This table gathers the minimum optical phonon frequency and elastic constant C13 of 16 crystals that contain antimony, all computed at the MACE-MPA-0 level with MACE.

```
crystal	min. optical phonon at Γ (cm⁻¹)	C13 (GPa)
Al5SbAs2P2 (I-4m2)	66.8	65
Ni6PbSb (P4/mmm)	83.8	117
Al4GaSb5 (R3m)	35.5	30
In3SbAs2 (I-4m2)	47.4	40
Al2SbP (P-4m2)	104.8	56
AuPd2SnSb (P3m1)	47.9	78
GaIn5SbAs5 (P3m1)	25.5	30
AlSbP2 (R3m)	31.8	4
GdMn2Sb2 (P-3m1)	67.1	36
Ni3Cu3Sb2 (P-4m2)	69.8	102
Ti2CoCuSb2 (R3m)	95.1	82
AlIn4SbP4 (I-4)	64.8	55
Mg3Si2GeSb6 (P31m)	14.3	30
Ga5SbAs4 (R3m)	35.5	30
In3AgSb2Se2 (P-4m2)	30.7	35
InB4Sb4As (R3m)	25.3	33
```

The spread in elastic constant C13 is bounded by AlSbP2, at 4 GPa, and Ni6PbSb, at 117 GPa. Broadly speaking, minimum optical phonon frequency and elastic constant C13 increase together in this table. One departure from the rule concerns Al2SbP and Ni3Cu3Sb2. Although Al2SbP has the higher minimum optical phonon frequency (104.8 cm⁻¹, compared with 69.8 cm⁻¹), its elastic constant C13 of 56 GPa is lower than the 102 GPa of Ni3Cu3Sb2. Calculations of this kind cannot show whether all of these crystals can actually be made, and some of them exist only on paper.